## Calculated minimum optical phonon frequency, density, maximum zone-centre phonon frequency without LO shift and volume per atom of crystals that contain zinc

The following table gathers calculated values of the minimum optical phonon frequency, density, maximum zone-centre phonon frequency without LO shift and volume per atom for 16 crystals that contain zinc. All of them come from SevenNet-0 calculations carried out in SevenNet.

```
crystal            min. optical phonon at Γ (cm⁻¹)  density (g/cm³)  max. phonon at Γ, no LO shift (cm⁻¹)  volume per atom (Å³)
K2ZrZnS4 (F-43m)                           −134.65             1.96                                 457.5                38.525
MgZnCl4 (Cmmm)                               28.46             2.87                                 299.4                22.360
MgZnSiSe4 (C2/m)                            −84.83             4.20                                 384.9                24.521
Mg2ZnO3 (I4/mmm)                            152.70             4.56                                 549.5                 9.829
TaMnZnAl9 (P-6m2)                           −53.18             4.61                                 358.4                16.324
MgZn2SnO4 (P-42m)                            85.46             4.98                                 440.4                14.071
ZrTiZn2O6 (R3)                               66.76             5.13                                 687.1                11.834
ZnCu2PbS4 (I-42m)                            56.49             5.16                                 267.9                21.240
MgZnCd2O4 (R3m)                              42.01             5.38                                 549.3                14.606
ZnCdHgS3 (P3m1)                              31.24             5.38                                 297.9                24.415
Zn4Te2SeS (C2/m)                           −115.24             6.19                                 167.1                21.058
ZnCrAlFe (P4mm)                             116.74             6.50                                 275.9                12.784
ZnNiTe2 (P-3m1)                              31.56             7.59                                 175.7                20.757
ZnFeCo2 (Heusler)                           162.73             8.46                                 231.1                11.734
ZnCo2Ge (Heusler)                           154.67             8.96                                 207.0                11.854
Zn2GaPt (F-43m)                              36.22            10.75                                 141.8                15.273
```

The maximum zone-centre phonon frequency without LO shift spans a range from 141.8 cm⁻¹ for Zn2GaPt to 687.1 cm⁻¹ for ZrTiZn2O6. There is a general tendency for the maximum zone-centre phonon frequency without LO shift to be lower where the density is higher. Compare ZrTiZn2O6 with MgZnCl4. Although ZrTiZn2O6 has the higher density (5.13 g/cm³ versus 2.87 g/cm³), its maximum zone-centre phonon frequency without LO shift of 687.1 cm⁻¹ is higher than that of MgZnCl4, which is 299.4 cm⁻¹. One point about the table is easily missed by newcomers: a negative frequency denotes an imaginary one, and an imaginary frequency means the structure cannot be stable in this form.